**Crystals of space group Cm that contain phosphorus: band gap, effective hole mass and mean nearest-neighbour distance**

VASP calculations at the PBEsol level provide the band gap, effective hole mass and mean nearest-neighbour distance listed here for 15 crystals of space group Cm that contain phosphorus.

| crystal | band gap (eV) | hole mass (mₑ) | mean nearest-neighbour distance (Å) |
|---|---|---|---|
| Zn3In3As2PTe3 | 0.3 | 0.425 | 2.49 |
| AlGa3In2As5P | 0.4 | 0.093 | 2.46 |
| Al2In3As4P | 0.6 | 0.110 | 2.50 |
| Al2Ga4SbP5 | 0.6 | 0.202 | 2.37 |
| Al2Ga3InAs5P | 0.6 | 0.121 | 2.44 |
| Al7InSb4As2P2 | 0.6 | 0.252 | 2.49 |
| AlGaIn3AsP4 | 0.8 | 0.169 | 2.43 |
| AlGa3InAs3P2 | 0.9 | 0.146 | 2.41 |
| Al4Ga2As5P | 1.0 | 0.243 | 2.42 |
| Al3Ga2InAs2P4 | 1.2 | 0.273 | 2.39 |
| Al3Ga2InAs3P3 | 1.2 | 0.215 | 2.40 |
| AlGa3AsP3 | 1.3 | 0.200 | 2.37 |
| Al3Ga2InAsP5 | 1.3 | 0.295 | 2.38 |
| Al2Ga3AsP4 | 1.3 | 0.261 | 2.37 |
| AlGa4AsP4 | 1.4 | 0.213 | 2.36 |

The largest mean nearest-neighbour distance in the table belongs to Al2In3As4P (2.50 Å), the smallest to AlGa4AsP4 (2.36 Å). In most cases, the crystals whose band gap is larger have a smaller mean nearest-neighbour distance. One exception is Al4Ga2As5P: its band gap is larger than that of Al2Ga4SbP5 (1.0 eV against 0.6 eV), yet its mean nearest-neighbour distance is larger (2.42 Å against 2.37 Å). A further exception is Al2In3As4P: its band gap of 0.6 eV is larger than the 0.4 eV of AlGa3In2As5P, yet its mean nearest-neighbour distance, 2.50 Å, is larger than that of AlGa3In2As5P (2.46 Å).